We calculated the formation energy, maximum atomic spin moment and mean nearest-neighbour distance of 7 crystals that contain vanadium with revPBE, using SIESTA. The table collects the results. The column with the mean atomic mass needs no calculation. The formula fixes it.

| crystal | structure | mean atomic mass (u) | formation energy (eV/atom) | max. spin moment of an atom (μB) | mean nearest-neighbour distance (Å) |
|---|---|---|---|---|---|
| TaVO4 | Cmmm | 49 | −2.58 | 1.821 | 2.005 |
| VWO4 | Cmmm | 50 | −2.13 | 1.752 | 1.977 |
| NbVO4 | Cmmm | 35 | −2.48 | 1.671 | 2.010 |
| Sr2VO4 | I4/mmm | 41 | −2.77 | 0.838 | 2.132 |
| Sr2VSbO6 | Pm | 44 | −2.30 | 0.694 | 2.018 |
| Ba2VSbO6 | Pm | 54 | −2.28 | 0.674 | 2.044 |
| BaSrVSbO6 | Pm | 49 | −2.28 | 0.668 | 2.031 |

The maximum atomic spin moment ranges from 0.668 μB for BaSrVSbO6 up to 1.821 μB for TaVO4. Crystals with a larger maximum atomic spin moment mostly have a smaller mean nearest-neighbour distance.

Compare Sr2VO4 and BaSrVSbO6. The maximum atomic spin moment of Sr2VO4 is larger, 0.838 μB against 0.668 μB, but its mean nearest-neighbour distance is larger: 2.132 Å against 2.031 Å. The 3 crystals that contain antimony have a mean maximum atomic spin moment of 0.679 μB. The others average 1.520 μB.